**Crystals that contain tellurium and their band gaps**

I ran Hartree-Fock calculations in VASP for 9 crystals that contain tellurium. The table gives their band gaps. Before these calculations, the structures were relaxed with r2SCAN. Unlike the other columns, the mean atomic mass is fixed by the formula.

| crystal | structure | band gap (eV) | mean atomic mass (u) |
|---|---|---|---|
| Sn3Te2Se | P-3m1 | 3.889 | 115.1 |
| InCuTe2 | I-42d | 6.717 | 108.4 |
| ZnCdTe2 | P3m1 | 7.501 | 108.2 |
| Sn3TeSe2 | P2/m | 3.318 | 106.9 |
| ZnCdTeSe | Pmm2 | 7.315 | 96.1 |
| Ge3Te2Se | P-3m1 | 4.101 | 92.0 |
| Zn3BeTe4 | P-43m | 8.146 | 89.4 |
| MgZnTe2 | P3m1 | 8.145 | 86.2 |
| ZnBeTe2 | P3m1 | 8.161 | 82.4 |

Mean atomic mass and band gap mostly move in opposite directions. Where the mean atomic mass is higher, the band gap is usually smaller. Against this, ZnCdTe2 has a higher mean atomic mass than Ge3Te2Se (108.2 u against 92.0 u). Its band gap, 7.501 eV, is larger than that of Ge3Te2Se, 4.101 eV. With 108.2 u and 106.9 u, ZnCdTe2 and Sn3TeSe2 are close in mean atomic mass. In band gap they are not, at 7.501 eV against 3.318 eV. The mean band gap is 7.854 eV for the 5 crystals that contain zinc. It is 4.506 eV for all others.